**A table of distance to the site's neighbours and change in volume per atom for nitrogen-doped crystals**

We calculated the distance to the site's neighbours and change in volume per atom of 16 nitrogen-doped crystals with PBEsol, using VASP 6.6.1, and list them in the table.

```
crystal    crystal structure                     defect  mean distance to neighbours (Å)  change in volume (%)
In2CO                  P-6m2  N-doped, cell of 32 atoms                            2.319                   0.1
Ta2NbC3                P-3m1  N-doped, cell of 24 atoms                            2.259                  -0.3
InAs                wurtzite  N-doped, cell of 36 atoms                            2.241                  -3.2
Ta3NbC3                  R3m  N-doped, cell of 28 atoms                            2.193                  -0.4
Mg4ZnO5                 R-3m  N-doped, cell of 40 atoms                            2.111                   0.3
ScTlS2              P6_3/mmc  N-doped, cell of 32 atoms                            2.068                  -2.3
Si2GeC                   R3m  N-doped, cell of 32 atoms                            2.043                   0.6
AlGa2InP4              P-4m2  N-doped, cell of 32 atoms                            2.030                  -3.7
HfIrRu2O8               Immm  N-doped, cell of 24 atoms                            1.971                   0.6
KLaTa2O6              P4/mmm  N-doped, cell of 30 atoms                            1.944                   0.0
Ba2TiNbO6             P4/mmm  N-doped, cell of 40 atoms                            1.939                   0.3
Mn2CrO4                 C2/c  N-doped, cell of 28 atoms                            1.937                  -1.2
TaSi3C4                 P3m1  N-doped, cell of 32 atoms                            1.935                  -0.7
Cu2O                   Pn-3m  N-doped, cell of 24 atoms                            1.792                  -0.4
VTl3S4                 I-43m  N-doped, cell of 32 atoms                            1.653                  -2.6
LiB3C3                  Amm2  N-doped, cell of 28 atoms                            1.476                  -0.7
```

Knowing the distance to the site's neighbours of one of these crystals tells us little about its change in volume per atom. For N-doped Ta2NbC3 and N-doped InAs, the distances to the site's neighbours nearly agree at 2.259 Å and 2.241 Å, while the changes in volume per atom, -0.3 % and -3.2 %, are clearly apart.